This table gives calculated values of the band gap and formation energy for 8 crystals of 5 elements. All values come from PBEsol calculations run in Quantum ESPRESSO.

\begin{tabular}{lrrr}
\hline
crystal & structure & band gap (eV) & formation energy (eV/atom) \\
\hline
Al8CoCuRh2Ru4 & Cmmm & 0.000 & -0.723 \\
ZrHf3SiCN2 & P1 & 0.000 & -1.224 \\
Na2SnAsCO7 & P2\_1/m & 0.000 & -1.538 \\
KLaHfTiO6 & Pmm2 & 2.293 & -3.264 \\
Li3Mg2AgC4O12 & P1 & 2.985 & -1.841 \\
MgScZnAl3O8 & R3m & 3.968 & -2.923 \\
BaGaBO3F2 & P-62c & 5.168 & -2.854 \\
KBe2BO3F2 & R-3c & 6.216 & -2.889 \\
\hline
\end{tabular}

If you split the table into the 3 crystals that contain carbon and the rest, the mean band gap is 0.995 eV for the first group and 3.529 eV for the second. If you compare the band gap and the formation energy column, you will see that a larger band gap mostly goes with a lower formation energy. BaGaBO3F2 and KLaHfTiO6 go against this tendency. The band gap is 5.168 eV for BaGaBO3F2 and 2.293 eV for KLaHfTiO6, so it is larger for BaGaBO3F2, but the formation energy of BaGaBO3F2 is higher: −2.854 eV/atom compared with −3.264 eV/atom.